Here are 6 crystals with the rock-salt structure. We calculated their Fermi velocity and density of states near the Fermi level with PBEsol, using CP2K. Structures first, then these numbers. The structures were relaxed with r2SCAN. Everything is calculated except the mean atomic mass. That one you read off the formula.

\begin{tabular}{lrrr}
\hline
crystal & mean Fermi velocity (×10⁵ m/s) & mean atomic mass (u) & DOS within 0.2 eV of the Fermi level (states/eV per atom) \\
\hline
VN & 4.4 & 32.5 & 0.819 \\
PdSe & 9.4 & 92.7 & 0.586 \\
TiN & 7.2 & 30.9 & 0.414 \\
ZrN & 10.3 & 52.6 & 0.330 \\
TaC & 9.9 & 96.5 & 0.306 \\
HfN & 10.9 & 96.2 & 0.302 \\
\hline
\end{tabular}

For the Fermi velocity, the two ends are HfN at 10.9 ×10⁵ m/s and VN at 4.4 ×10⁵ m/s. The density of states near the Fermi level and the Fermi velocity mostly pull in opposite directions. The crystals with the higher density of states near the Fermi level tend to have the lower Fermi velocity. Here's an exception. The density of states near the Fermi level of PdSe, 0.586 states/eV per atom, is higher than the 0.414 states/eV per atom of TiN. Even so, the Fermi velocity of PdSe is higher: 9.4 ×10⁵ m/s, where TiN has 7.2 ×10⁵ m/s.